**Crystals of space group P4/mmm that contain ruthenium: c-axis phonon-limited resistivity at 300 K, electron–phonon coupling constant, mean nearest-neighbour distance and product of resistivity and mean free path**

For 10 crystals of space group P4/mmm that contain ruthenium, c-axis phonon-limited resistivity at 300 K, electron–phonon coupling constant, mean nearest-neighbour distance and product of resistivity and mean free path as calculated with PBEsol using the unnamed plane-wave code.

| crystal | c-axis phonon-limited resistivity at 300 K (μΩ cm) | electron–phonon coupling λ | mean nearest-neighbour distance (Å) | resistivity × mean free path (×10⁻¹⁶ Ω m²) |
|---|---|---|---|---|
| Pt3Ru | 13 | 0.4 | 2.69 | 5.3 |
| NbCo2Ru | 14 | 0.5 | 2.60 | 6.4 |
| Ti2RuMo | 11 | 0.4 | 2.66 | 6.8 |
| NbPtRu2 | 13 | 0.4 | 2.73 | 7.9 |
| Nb3AlRu2 | 102 | 0.8 | 2.73 | 10.6 |
| Ti2AlRu | 94 | 0.8 | 2.66 | 11.1 |
| Al2CuRu | 11 | 0.3 | 2.56 | 12.0 |
| Ta3AlRu2 | 128 | 0.7 | 2.73 | 12.7 |
| Al3Rh2Ru | 5 | 0.1 | 2.56 | 15.5 |
| HfRu2Ge | 88 | 0.3 | 2.67 | 26.8 |

Crystals with a larger mean nearest-neighbour distance mostly have a higher c-axis phonon-limited resistivity at 300 K. Against the trend, NbPtRu2 has a larger mean nearest-neighbour distance than Ti2AlRu, 2.73 Å against 2.66 Å, while its c-axis phonon-limited resistivity at 300 K of 13 μΩ cm is lower than the 94 μΩ cm of Ti2AlRu.